In the table that follows, 6 selenium vacancies are listed together with their maximum shift of a host atom and gap between filled and empty levels. These values were not measured but calculated, with PBEsol in VASP 6.6.1.

```
crystal      crystal structure                                                               defect  max. shift of a host atom (Å)  gap between filled and empty levels (eV)
Cd2SeS                   P-4m2                           Se vacancy (site 2 of 2), cell of 23 atoms                           0.92                                     0.862
In2Se3                    P6_1                           Se vacancy (site 1 of 3), cell of 29 atoms                           0.74                                     1.032
BiSb3Te4Se2                  –          Se vacancy (next to 2 Bi and 4 Sb), sheet, cell of 19 atoms                           0.22                                     0.299
Pb4TeSe3                  R-3m                           Se vacancy (site 1 of 2), cell of 31 atoms                           0.14                                     0.000
Pt4TeSe4S3                P3m1                           Se vacancy (site 2 of 2), cell of 35 atoms                           0.09                                     0.000
HfSiSe                    Pmmn  Se vacancy, −1% biaxial strain in the (100) plane, cell of 23 atoms                           0.06                                     0.000
```

Crystals with a larger gap between filled and empty levels tended to have a larger maximum shift of a host atom as well. One exception was the Se vacancy in In2Se3: its gap between filled and empty levels was larger than that of the Se vacancy in Cd2SeS (1.032 eV against 0.862 eV), yet its maximum shift of a host atom, 0.74 Å, was smaller than the 0.92 Å of the Se vacancy in Cd2SeS. For the 3 crystals that contain tellurium, the mean gap between filled and empty levels was 0.100 eV. For the rest of the table it was 0.631 eV.